## Results for crystals of two elements: formation energies

For 9 crystals of two elements, the table gives the formation energies as we calculate them with PBEsol, using GPAW 26.7.0. The column of mean atomic masses needs no calculation, since the formula fixes it.

| crystal | formation energy (eV/atom) | mean atomic mass (u) |
|---|---|---|
| SrSe (rock salt) | -2.07 | 83.30 |
| BaPb3 (R-3m) | -0.43 | 189.73 |
| InSe (NiAs type) | -0.41 | 96.90 |
| Li7Sn2 (Cmmm) | -0.40 | 31.78 |
| Sr2Si (Pnma) | -0.39 | 67.78 |
| AlAg3 (I4/mmm) | -0.10 | 87.65 |
| Si11Sn (P3m1) | 0.06 | 35.64 |
| GaBi5 (P-62m) | 0.10 | 185.77 |
| SiSn (P1) | 0.20 | 73.40 |

The formation energy ranges from -2.07 eV/atom for SrSe to 0.20 eV/atom for SiSn. We find no clear link between mean atomic mass and formation energy here.